This table brings together 12 crystals that contain silicon and their volume per atom and formation energy. The numbers come from PBEsol calculations run in VASP.

```
crystal              volume per atom (Å³)  formation energy (eV/atom)
ZrSiO4 (Pmmm)                       10.54                      -2.852
Ca6Si2SO (C2/m)                     23.67                      -1.251
Hf3Co4Ni2Si6 (C2/m)                 13.05                      -0.827
Si2SnS5O (P1)                       21.81                      -0.808
Hf5Pt3Si8 (Pm)                      15.98                      -0.702
Ni3PdPt4Si8 (Pm)                    13.74                      -0.672
Hf2NiPt5Si8 (Pm)                    15.51                      -0.565
ZnAu2SiS4 (I-4)                     19.91                      -0.356
V2NiSi6 (Immm)                      14.01                      -0.302
TaWSi2 (Pmc2_1)                     14.60                      -0.267
Si3P4 (P31c)                        19.90                      -0.021
MoSi2 (fluorite)                    16.27                       0.288
```

In this table, the formation energy and the volume per atom show no clear relation to each other. Of all the crystals in the table, Ca6Si2SO has the largest volume per atom at 23.67 Å³, while ZrSiO4 has the smallest volume per atom at 10.54 Å³. The 3 crystals that contain sulfur have a mean volume per atom of 21.80 Å³. The others average 14.84 Å³.